For 14 films that contain hydrogen, the table gives the electron affinity, ionisation energy and band gap as calculated with HSE06@PBE in GPAW. Before these calculations, the structures were relaxed with r2SCAN.

```
crystal,crystal structure,film,electron affinity (eV),ionisation energy (eV),band gap (eV)
SrGaSiH(11-20),P3m1,6.3 Å,3.720,4.1,0.4
Li4PH(001),I4_1/a,15.1 Å,1.801,3.9,2.1
Li4HN(110),I4_1/a,6.8 Å,1.390,4.1,2.7
SrCaOsH6(110),F-43m,5.2 Å,1.483,4.6,3.2
BaH2(100),Pnma,6.6 Å,1.754,5.4,3.6
Cs3HF2(001),Immm,6.4 Å,0.648,4.3,3.6
SrH2(001),Pnma,7.2 Å,1.130,5.2,4.1
NaH(001),rock salt,16.8 Å,0.816,4.9,4.1
NaHO(010),P2_1/m,15.2 Å,1.295,5.4,4.1
CaH2(010),Pnma,5.3 Å,0.877,5.2,4.3
LiHC2O2(010),P-1,14.1 Å,2.758,7.2,4.5
AgHF2(11-20),R-3m,3.7 Å,3.513,8.0,4.5
SrHBr(100),P4/nmm,12.5 Å,1.218,5.9,4.7
CdHClO(11-20),P6_3mc,3.7 Å,3.703,8.8,5.1
```

The highest ionisation energy in the table belongs to CdHClO(11-20), the lowest ionisation energy to Li4PH(001). The band gap and the ionisation energy mostly rise together: crystals with a larger band gap usually show a higher ionisation energy.

The tendency does not hold for NaH(001) and BaH2(100). Although NaH(001) has a larger band gap (4.1 eV, compared with 3.6 eV), its ionisation energy is lower: 4.9 eV against 5.4 eV. Among the crystals, 3 contain oxygen. Their ionisation energies average 7.1 eV, those of the others 5.1 eV.